This entry holds the Fermi velocity and volume per atom of 16 crystals that contain indium, as calculated with PBE in SIESTA 5.4.2. Unlike the other columns, the mean atomic mass is taken from the formula rather than calculated.

```
crystal	mean atomic mass (u)	mean Fermi velocity (×10⁵ m/s)	volume per atom (Å³)
LiIn2Ru (Heusler)	84.41	6.2	17.610
InNiCuSn (F-43m)	88.94	6.9	18.048
In3Ag (P4/mmm)	113.08	9.9	24.529
InPd (WC type)	110.62	7.5	19.037
LiIn2Ir (Heusler)	107.20	8.6	17.509
In2AsN (R3m)	79.64	3.4	22.853
ZnInNiAs (P3m1)	78.45	6.5	18.118
InAuSb2 (P3m1)	138.83	5.7	33.674
BaInPt (P-6m2)	149.08	4.5	30.395
InNiAu2 (Pmmm)	141.86	4.8	16.872
Li2MgIn (Heusler)	38.25	10.1	19.087
NaInO (P4/mmm)	51.27	5.3	17.715
InN (WC type)	64.41	3.9	13.936
LaIn3 (Cu3Au type)	120.84	6.0	27.715
InAg2Au (P3m1)	131.88	11.6	19.526
InCd3 (Cu3Au type)	113.01	13.3	23.633
```

Of all entries, InCd3 shows the highest Fermi velocity (13.3 ×10⁵ m/s) and In2AsN the lowest (3.4 ×10⁵ m/s). Across these crystals, the volume per atom does not follow the Fermi velocity in any obvious way.